**Results for fluorine vacancies: gap between filled and empty levels and maximum atomic spin moment**

Listed below are the gap between filled and empty levels and maximum atomic spin moment of 7 fluorine vacancies, each of them calculated at the HSE06@PBE level with GPAW. The calculations start from crystal structures that had already been relaxed with PBE.

| crystal | crystal structure | defect | gap between filled and empty levels (eV) | max. spin moment of an atom (μB) |
|---|---|---|---|---|
| CaF2 | fluorite | F vacancy, cell of 23 atoms | 1.308 | 0.03 |
| MgF2 | P4_2/mnm | F vacancy, −1.6% biaxial strain in the (001) plane, cell of 23 atoms | 1.429 | 0.04 |
| RbMgF3 | cubic perovskite | F vacancy, cell of 34 atoms | 1.523 | 0.04 |
| BaLiGaF6 | P312 | F vacancy, cell of 26 atoms | 1.639 | 0.28 |
| LuF3 | P-3c1 | F vacancy (next to 9 F and 3 Lu), cell of 23 atoms | 1.667 | 0.08 |
| AlF3 | Cmcm | F vacancy (site 4 of 4), cell of 23 atoms | 2.225 | 0.10 |
| KAuF4 | I4/mcm | F vacancy, cell of 23 atoms | 2.546 | 0.51 |

Looking across the table, the gap between filled and empty levels is mostly larger where the maximum atomic spin moment is larger, even if this does not hold for every pair of crystals. The comparison between the F vacancy in BaLiGaF6 and the F vacancy in LuF3 does not fit this picture. The maximum atomic spin moment of the F vacancy in BaLiGaF6 is 0.28 μB, larger than the 0.08 μB of the F vacancy in LuF3, but the gap between filled and empty levels of the F vacancy in BaLiGaF6 is smaller, at 1.639 eV compared with 1.667 eV. The largest gap between filled and empty levels in the table is found for the F vacancy in KAuF4, namely 2.546 eV, and the smallest for the F vacancy in CaF2, namely 1.308 eV.